Point defects in crystals that contain tin: distance to the site's neighbours and change in volume per atom

For 12 point defects in crystals that contain tin, the table gives the distance to the site's neighbours and change in volume per atom that SIESTA yields at the WC level.

| crystal | crystal structure | defect | mean distance to neighbours (Å) | change in volume (%) |
|---|---|---|---|---|
| ScSn3 | P6_3/mmc | 25% Lu | 3.27 | 0.90 |
| Ta3Sn | Pm-3n | 25% In | 2.96 | 0.08 |
| ZnHgSn2Sb4 | I-4 | 12.5% Tl | 2.90 | 0.63 |
| Cu3Sn | P6_3/mmc | 25% Pb | 2.79 | 2.04 |
| Sn4Se3S5 | R3m | 12.5% Ga | 2.56 | -2.35 |
| Ge3Sn | P6_3mc | 16.7% Ga | 2.55 | -0.28 |
| Si3Ge2Sn | P3m1 | 12.5% As | 2.52 | 0.53 |
| Li2ZnSnS4 | I-4 | Ga-doped, cell of 32 atoms | 2.30 | -1.71 |
| HfSnO4 | Cmmm | 6.25% F, +3% biaxial strain in the (001) plane | 2.25 | 1.43 |
| SnO2 | P4_2/mnm | In-doped, +3% biaxial strain in the (001) plane, cell of 24 atoms | 2.16 | 0.64 |
| ZnSnO3 | R-3 | 12.5% Ta | 2.01 | 0.54 |
| NiSnF6 | R-3 | Pt-doped, cell of 32 atoms | 1.97 | -2.26 |

Across the table, the distance to the site's neighbours gives no clear guide to the change in volume per atom. The distance to the site's neighbours barely separates Sn4Se3S5 with 12.5% Ga (2.56 Å) from Si3Ge2Sn with 12.5% As (2.52 Å), yet their change in volume per atom differs clearly, at -2.35 % and 0.53 %. The change in volume per atom reaches its maximum for Cu3Sn with 25% Pb (2.04 %) and its minimum for Sn4Se3S5 with 12.5% Ga (-2.35 %).